Density of states near the Fermi level and Fermi velocity for a set of crystals of space group Pmmm

We used CP2K with PBE to calculate the density of states near the Fermi level and Fermi velocity of 9 crystals of space group Pmmm. The table shows the values. The mean atomic mass follows directly from the formula and was not calculated.

```
crystal   DOS within 0.2 eV of the Fermi level (states/eV per atom)  mean atomic mass (u)  mean Fermi velocity (×10⁵ m/s)
Ti2CdSi                                                       0.963                 59.06                            2.32
MnPd2Ru                                                       1.070                 92.21                            2.69
Fe2CoCu                                                       0.882                 58.54                            3.12
NiCuAgPt                                                      0.746                106.30                            3.76
ZnCuSO                                                        0.462                 44.25                            4.04
ZrMoSi2                                                       0.591                 60.84                            5.03
MnCuPd2                                                       0.371                 82.83                            5.22
HfTaSi2                                                       0.495                103.90                            6.08
AlCuRh                                                        0.402                 64.48                            6.97
```

Of all entries, MnPd2Ru has the highest density of states near the Fermi level (1.070 states/eV per atom). MnCuPd2 has the lowest (0.371 states/eV per atom). Crystals with a higher Fermi velocity mostly have a lower density of states near the Fermi level. An exception is MnPd2Ru. Its Fermi velocity is higher than that of Ti2CdSi (2.69 ×10⁵ m/s against 2.32 ×10⁵ m/s), but its density of states near the Fermi level is higher: 1.070 states/eV per atom against 0.963 states/eV per atom.